This table lists 11 crystals of two elements. For each one it gives the formation energy and volume per atom. All values were calculated with PET-OMat-S in UPET.

| crystal | structure | formation energy (eV/atom) | volume per atom (Å³) |
|---|---|---|---|
| CoAg | R-3m | 0.43 | 14.501 |
| MnP4 | I4/mmm | 0.16 | 14.983 |
| NaCu2 | cubic Laves | 0.09 | 15.672 |
| Zn5Si | R32 | 0.13 | 15.984 |
| TiW2 | Fmmm | -0.03 | 16.209 |
| Pt3Ge2 | Cmcm | -0.43 | 16.587 |
| FeAu7 | Im-3m | 0.11 | 17.510 |
| TiNb | Cmmm | 0.04 | 17.685 |
| SiGe | Pm | 0.02 | 21.951 |
| YS | P6_3/mmc | -1.79 | 25.811 |
| Ga2Se3 | Cc | -0.58 | 26.211 |

Which crystal has the largest volume per atom? That's Ga2Se3, at 26.211 Å³. The smallest belongs to CoAg, at 14.501 Å³. Now compare the formation energy with the volume per atom. A higher formation energy mostly comes with a smaller volume per atom. But look at FeAu7 and TiW2. FeAu7 has the higher formation energy, 0.11 eV/atom against -0.03 eV/atom. Yet its volume per atom is larger: 17.510 Å³ against 16.209 Å³.